Crystals of space group Pm-3m that contain tin: density, volume per atom and Poisson's ratio

This table covers 12 crystals of space group Pm-3m that contain tin. Their density, volume per atom and Poisson's ratio were calculated in GPAW at the PBEsol level.

| crystal | density (g/cm³) | volume per atom (Å³) | Poisson's ratio |
|---|---|---|---|
| Ba3SnO | 5.7 | 31.8 | 0.221 |
| Sn | 7.1 | 27.8 | 0.376 |
| Sr3SnO | 5.0 | 26.5 | 0.185 |
| SnPb3S4 | 7.2 | 25.2 | 0.274 |
| Mg8SiSn3 | 3.3 | 24.3 | 0.239 |
| Sn3PbS4 | 6.0 | 24.0 | 0.280 |
| Mg8Si3Sn | 2.5 | 22.1 | 0.205 |
| Ca3SnO | 3.9 | 21.9 | 0.175 |
| Cd3SnS4 | 5.9 | 20.4 | 0.305 |
| Sc3SnB | 4.5 | 19.5 | 0.176 |
| Sc3SnC | 4.9 | 18.0 | 0.183 |
| Fe3SnC | 9.0 | 11.0 | 0.255 |

The highest Poisson's ratio in the table belongs to Sn (0.376), the lowest to Ca3SnO (0.175). As the density rises, the Poisson's ratio mostly rises too, though not in every case. Compare Sr3SnO and Mg8SiSn3: Sr3SnO has the higher density, 5.0 g/cm³ against 3.3 g/cm³, yet its Poisson's ratio of 0.185 is lower than the 0.239 found for Mg8SiSn3. Taken as a group, the 3 crystals that contain sulfur have a mean Poisson's ratio of 0.286, while the others have one of 0.224.